This section reports calculated mean nearest-neighbour distance and density for 10 crystals of space group Imm2. All values were obtained with PBEsol as implemented in VASP 6.6.1.

| crystal | mean nearest-neighbour distance (Å) | density (g/cm³) |
|---|---|---|
| Mg3ZnF8 | 1.9916 | 3.623 |
| Ga3Sb2As5 | 2.4865 | 5.175 |
| MoSnTe2S2 | 2.5469 | 5.405 |
| AlGa4In2Sb7 | 2.6928 | 5.417 |
| NbAs2PI2 | 2.5394 | 5.521 |
| AlGa4N5 | 1.9236 | 5.582 |
| La2GaCo2As | 2.5726 | 7.443 |
| Ni8Si3Ge | 2.3119 | 8.004 |
| Ta2AlRhO8 | 1.9327 | 8.019 |
| Ta4Si7Ge | 2.6661 | 9.410 |

Of the crystals in the table, AlGa4In2Sb7 has the largest mean nearest-neighbour distance at 2.6928 Å, and AlGa4N5 the smallest at 1.9236 Å. The density and the mean nearest-neighbour distance do not appear to be related in any systematic way here. NbAs2PI2 and AlGa4N5 differ little in density, with 5.521 g/cm³ and 5.582 g/cm³ respectively, but considerably in mean nearest-neighbour distance, with 2.5394 Å and 1.9236 Å.